# Calculated mean nearest-neighbour distance and density of states near the Fermi level of films with (110) faces that contain nitrogen

Listed below are 14 films with (110) faces that contain nitrogen, each with its mean nearest-neighbour distance and density of states near the Fermi level, all calculated with PBE as implemented in Quantum ESPRESSO.

| crystal | crystal structure | film | mean nearest-neighbour distance (Å) | DOS within 0.2 eV of the Fermi level (states/eV per atom) |
|---|---|---|---|---|
| Ga2SbN(110) | – | 9 Å, N at the surface | 2.216 | 0.633 |
| TiN(110) | rock salt | 4.5 Å | 2.060 | 0.568 |
| Zr2HfTi2N5(110) | I4/mmm | 4.5 Å | 2.139 | 0.556 |
| HfN(110) | rock salt | 12.8 Å | 2.213 | 0.491 |
| HfNbCN(110) | P4/mmm | 11.2 Å | 2.194 | 0.418 |
| Zr2HfN3(110) | I4/mmm | 9.2 Å | 2.213 | 0.410 |
| TiNbCN(110) | P4/mmm | 6.6 Å | 2.119 | 0.409 |
| HfTi3N4(110) | P4/mmm | 10.9 Å | 2.086 | 0.401 |
| Ti4CN3(110) | P4/mmm | 8.5 Å | 2.049 | 0.381 |
| Zr2InTlC2N2(110) | – | 9 Å, Tl at the surface | 2.188 | 0.375 |
| ZrInCN(110) | P4/mmm | 7.0 Å | 2.243 | 0.292 |
| Ti2CrN3(110) | I4/mmm | 6.3 Å | 2.031 | 0.286 |
| Zr2GaInC2N2(110) | – | 9 Å, Ga at the surface | 2.164 | 0.256 |
| Zr2CN(110) | P4/mmm | 11.6 Å | 2.242 | 0.246 |

Comparing the mean nearest-neighbour distance with the density of states near the Fermi level across the table reveals no consistent pattern. The mean density of states near the Fermi level is 0.340 states/eV per atom among the 7 crystals that contain carbon and 0.478 states/eV per atom among those that do not.

For Ga2SbN(110) and Zr2HfN3(110) the mean nearest-neighbour distance is practically the same (2.216 Å and 2.213 Å), whereas the density of states near the Fermi level is not (0.633 states/eV per atom and 0.410 states/eV per atom). At the extremes of the table are Ga2SbN(110), whose density of states near the Fermi level of 0.633 states/eV per atom is the highest density of states near the Fermi level listed, and Zr2CN(110), whose density of states near the Fermi level of 0.246 states/eV per atom is the lowest density of states near the Fermi level.